### Calculated change in volume per atom and density of states near the Fermi level of point defects in crystals that contain titanium

The values in this table come from r2SCAN calculations in VASP 6.6.1 and cover the change in volume per atom and density of states near the Fermi level of 6 point defects in crystals that contain titanium.

| crystal | crystal structure | defect | change in volume (%) | DOS within 0.4 eV of the Fermi level (states/eV per atom) |
|---|---|---|---|---|
| Ti6C5N | P-3m1 | 4.17% Hf | 1.032 | 0.190 |
| Ti2ReB2 | P4/mbm | 25% F | 3.884 | 0.266 |
| TiNbC2 | R-3m | 25% B | 2.452 | 0.278 |
| HfTi2CN2 | P3m1 | 12.5% V | -0.820 | 0.366 |
| Ti2WMoSi4 | Pmm2 | 6.25% Sb | 2.216 | 0.455 |
| TiH | rock salt | Hf-doped, cell of 32 atoms | 1.694 | 0.747 |

HfTi2CN2 with 12.5% V marks the lower end of the change in volume per atom values with -0.820 %, and Ti2ReB2 with 25% F the upper end with 3.884 %. Across these crystals, knowing the change in volume per atom tells little about the density of states near the Fermi level. Averaged over the 3 crystals that contain carbon, the change in volume per atom is 0.888 %, compared with 2.598 % for the rest.